**Results for crystals that contain arsenic: formation energy, density and mean nearest-neighbour distance**

Listed are 14 crystals that contain arsenic with their formation energy, density and mean nearest-neighbour distance, as calculated by WC in SIESTA 5.4.2. The mean atomic mass follows directly from the formula of each crystal and is not a calculated result.

| crystal | structure | formation energy (eV/atom) | density (g/cm³) | mean nearest-neighbour distance (Å) | mean atomic mass (u) |
|---|---|---|---|---|---|
| In5As3P2 | Imm2 | −0.2074 | 5.2 | 2.5920 | 86.08 |
| Ga5Sb2As3 | Imm2 | −0.2257 | 5.3 | 2.5017 | 81.69 |
| Cd2SiGeAs4 | I-4 | −0.0693 | 5.2 | 2.4586 | 78.15 |
| AlGaSbAs | Pm | −0.2265 | 4.6 | 2.5257 | 73.35 |
| AlGa2SbAs2 | P3m1 | −0.2381 | 4.8 | 2.5035 | 73.01 |
| GaInAsN | P3m1 | −0.1878 | 5.9 | 2.1498 | 68.37 |
| Mg4ZnHgAs4 | P3m1 | −0.4738 | 5.3 | 2.6757 | 66.29 |
| Ga3As2P | Pmm2 | −0.3420 | 4.9 | 2.4145 | 65.00 |
| Al2In2AsP3 | Pmm2 | −0.3733 | 4.0 | 2.4416 | 56.43 |
| Y2Be3As4 | P-6m2 | −0.5004 | 4.4 | 2.3281 | 56.06 |
| AlGa2As2N | P3m1 | −0.3167 | 4.9 | 2.2140 | 55.05 |
| Al3Ga3As2P4 | Cm | −0.4645 | 3.6 | 2.3898 | 46.99 |
| LaAsO4 | I4_1/a | −2.3103 | 5.8 | 1.8601 | 46.30 |
| NiAs2O6 | P-31m | −1.0812 | 5.7 | 1.8948 | 33.84 |

Of the crystals listed, Mg4ZnHgAs4 has the largest mean nearest-neighbour distance, at 2.6757 Å, and LaAsO4 the smallest, at 1.8601 Å. A larger mean nearest-neighbour distance mostly goes with a higher mean atomic mass. The tendency does not hold for Mg4ZnHgAs4 compared with Ga5Sb2As3. With mean nearest-neighbour distance values of 2.6757 Å and 2.5017 Å, their mean atomic masses are 66.29 u and 81.69 u, so the mean atomic mass of Mg4ZnHgAs4 is lower. Nearly equal values of the mean nearest-neighbour distance are found for Cd2SiGeAs4 and Al2In2AsP3 (2.4586 Å, 2.4416 Å), but the mean atomic mass is clearly different (78.15 u against 56.43 u).

Calculations of this kind do not show whether all of these crystals can be made, and some of them exist only on paper.